# Elemental crystals, calculated density of states near the Fermi level, density and volume per atom

For 10 elemental crystals, VASP calculations at the mBEEF level give the density of states near the Fermi level, density and volume per atom shown below.

```
crystal       DOS within 0.2 eV of the Fermi level (states/eV per atom)  density (g/cm³)  volume per atom (Å³)
Co (hcp)                                                            0.8            9.357                  10.5
W (Pm-3n)                                                           0.3           19.497                  15.7
Ti (hcp)                                                            0.9            4.654                  17.1
Ta (Pm-3n)                                                          1.1           16.927                  17.8
Ta (hcp)                                                            1.2           16.914                  17.8
Nb (Pm-3n)                                                          1.4            8.587                  18.0
Nb (hcp)                                                            1.3            8.518                  18.1
Sn (bcc)                                                            0.5            7.633                  25.8
Sn (P-62m)                                                          0.5            7.501                  26.3
Sn (diamond)                                                        0.0            5.595                  35.2
```

- Density of states near the Fermi level ranges from 0.0 states/eV per atom for Sn (diamond) to 1.4 states/eV per atom for Nb (Pm-3n).
- Sorting by density of states near the Fermi level leaves the density without a clear pattern.
- Averaged over the 3 crystals that contain tin, the density of states near the Fermi level is 0.3 states/eV per atom. Over the remaining crystals it is 1.0 states/eV per atom.